### Crystals of space group P4/m: calculated density and minimum direct gap

Here we give the density and minimum direct gap for 11 crystals of space group P4/m. These are calculated values, obtained with r2SCAN in the unnamed code.

<table>
<tr><th>crystal</th><th>density (g/cm³)</th><th>minimum direct gap (eV)</th></tr>
<tr><td>MoTe3O12</td><td>5.4</td><td>1.5</td></tr>
<tr><td>Te3SeO12</td><td>5.6</td><td>0.2</td></tr>
<tr><td>Li2WSiO6</td><td>5.7</td><td>2.6</td></tr>
<tr><td>Li2NbSbO6</td><td>4.8</td><td>3.1</td></tr>
<tr><td>Li2NbBiO6</td><td>5.7</td><td>0.6</td></tr>
<tr><td>Li2WSnO6</td><td>6.1</td><td>3.2</td></tr>
<tr><td>Li2HfWO6</td><td>6.8</td><td>2.6</td></tr>
<tr><td>Li2TaNbO6</td><td>5.6</td><td>2.9</td></tr>
<tr><td>Li2NbVO6</td><td>4.1</td><td>1.2</td></tr>
<tr><td>Li2BiSbO6</td><td>6.1</td><td>1.2</td></tr>
<tr><td>Li2TiWO6</td><td>5.4</td><td>2.3</td></tr>
</table>

At the two ends of the density range stand Li2HfWO6, at the top with 6.8 g/cm³, and Li2NbVO6, at the bottom with 4.1 g/cm³. We see no consistent pattern linking density to minimum direct gap among these crystals.